A table of lattice parameter a and band gap for crystals of space group R-3c that contain oxygen

We used CP2K with LDA to calculate the lattice parameter a and band gap of 9 crystals of space group R-3c that contain oxygen, and the table summarizes what came out.

| crystal | a (Å) | band gap (eV) |
|---|---|---|
| CdSeO3 | 5.5746 | 0.0 |
| CdPbO3 | 5.8139 | 0.0 |
| LaAlO3 | 5.3119 | 3.8 |
| LaCuO3 | 5.4497 | 0.0 |
| GaBO3 | 4.5626 | 4.3 |
| YAlO3 | 5.2035 | 5.1 |
| CrBO3 | 4.5302 | 1.4 |
| NaBiO3 | 5.7297 | 0.5 |
| Sc2O3 | 5.2700 | 4.2 |

As a rule, though not in every case, the crystals with a larger band gap are those with a smaller lattice parameter a. YAlO3 and CrBO3 run against this tendency. Although the band gap of YAlO3 is larger, 5.1 eV as against 1.4 eV, its lattice parameter a (5.2035 Å) is larger than that of CrBO3 (4.5302 Å). At one end of the range sits CdPbO3, whose lattice parameter a is 5.8139 Å, and at the other end sits CrBO3, with 4.5302 Å.

Band gaps calculated with LDA are usually smaller than measured ones.